Each row of the table is one of 7 cadmium vacancies. The maximum shift of a host atom, outward shift of the neighbours and defect formation energy are given for each. The calculations used MACE-MPA-0+D3(BJ) and were run in MACE.

| crystal | crystal structure | defect | max. shift of a host atom (Å) | mean outward shift of neighbours (Å) | defect formation energy (eV) |
|---|---|---|---|---|---|
| CdSnAs2 | I-42d | Cd vacancy, cell of 31 atoms | 0.402 | −0.38 | 0.98 |
| CdTe | zinc blende | Cd vacancy, cell of 31 atoms | 0.296 | −0.30 | 1.23 |
| Cd2TeSe | R3m | Cd vacancy (next to 1 Se and 3 Te), cell of 31 atoms | 0.344 | −0.32 | 1.48 |
| CdO | wurtzite | Cd vacancy, cell of 35 atoms | 0.829 | 0.26 | 2.12 |
| CdS | zinc blende | Cd vacancy, cell of 31 atoms | 0.252 | −0.25 | 2.69 |
| MnCd4S5 | R3m | Cd vacancy (site 4 of 4), cell of 29 atoms | 0.256 | −0.18 | 2.86 |
| Ga2CdO4 | spinel | Cd vacancy, cell of 27 atoms | 0.040 | 0.00 | 5.15 |

A rough rule holds in this set. A larger outward shift of the neighbours tends to come with a higher defect formation energy. Treat it as a tendency only. The trend does not hold for every pair. Compare the Cd vacancy in CdO with the Cd vacancy in MnCd4S5. The outward shift of the neighbours of the Cd vacancy in CdO is 0.26 Å, that of the Cd vacancy in MnCd4S5 is −0.18 Å. But the defect formation energy of the Cd vacancy in CdO is lower, at 2.12 eV against 2.86 eV. Which crystal has the highest defect formation energy? It is the Cd vacancy in Ga2CdO4, at 5.15 eV. The lowest belongs to the Cd vacancy in CdSnAs2, at 0.98 eV. The defects are neutral. Their energies are for atoms exchanged with the pure elements.